We calculated the lattice parameter a and density of 7 crystals of space group Cmm2 that contain carbon with MACE-MPA-0 as implemented in MACE 0.3.16, and the table that follows reports the values obtained. The mean atomic mass is included for comparison. It follows from the formula and is not an outcome of the calculations.

<table>
<tr><th>crystal</th><th>a (Å)</th><th>density (g/cm³)</th><th>mean atomic mass (u)</th></tr>
<tr><td>NbW2MoC4</td><td>5.732</td><td>11.793</td><td>75.6</td></tr>
<tr><td>Ta2NbMoC4</td><td>5.749</td><td>10.950</td><td>74.8</td></tr>
<tr><td>Hf2NbMoC4</td><td>5.775</td><td>10.237</td><td>74.2</td></tr>
<tr><td>Ti2NbMoC4</td><td>5.563</td><td>6.308</td><td>41.6</td></tr>
<tr><td>Ti2Cr2CN3</td><td>5.906</td><td>6.000</td><td>31.7</td></tr>
<tr><td>Si5Sn2C</td><td>7.424</td><td>3.901</td><td>48.7</td></tr>
<tr><td>Si2GeC</td><td>6.955</td><td>3.817</td><td>35.2</td></tr>
</table>

The lattice parameter a and the density broadly move in opposite directions, so that crystals whose lattice parameter a is larger usually have a lower density. An exception to the trend appears when Ta2NbMoC4 is compared with Ti2NbMoC4. The lattice parameter a of Ta2NbMoC4, 5.749 Å, is larger than that of Ti2NbMoC4, 5.563 Å, and still its density is higher, 10.950 g/cm³ against 6.308 g/cm³. The lattice parameter a spans a range from 5.563 Å for Ti2NbMoC4 up to 7.424 Å for Si5Sn2C. If only the 4 crystals that contain niobium are considered, the average lattice parameter a is 5.705 Å, whereas the other crystals give an average of 6.762 Å.